### Calculated lattice parameter a, Young's modulus and Debye temperature of crystals of space group Pm-3m that contain oxygen

Calculations with LDA in SIESTA 5.4.2 give the lattice parameter a, Young's modulus and Debye temperature for each of the 7 crystals of space group Pm-3m that contain oxygen in the table.

| crystal | a (Å) | Young's modulus (GPa) | elastic Debye temperature (K) |
|---|---|---|---|
| Mg3NiO4 | 4.1362 | 321 | 852.6 |
| Mg3CuO4 | 4.1662 | 302 | 819.9 |
| Zn3CdO4 | 4.3511 | 202 | 488.1 |
| BaMg3O4 | 4.7435 | 171 | 557.3 |
| Cd4SO3 | 4.8197 | 143 | 361.8 |
| Ba3MgO4 | 5.2855 | 122 | 365.9 |
| Cd4S3O | 5.1937 | 108 | 317.8 |

No crystal in the table has a lattice parameter a above that of Ba3MgO4, which is 5.2855 Å, and none has one below that of Mg3NiO4, which is 4.1362 Å. The Young's modulus mostly runs against the lattice parameter a: crystals with a larger lattice parameter a generally show a lower Young's modulus. The trend does not hold for Ba3MgO4 and Cd4S3O. Although Ba3MgO4 has the larger lattice parameter a, 5.2855 Å compared with 5.1937 Å, its Young's modulus of 122 GPa is higher than that of Cd4S3O, 108 GPa.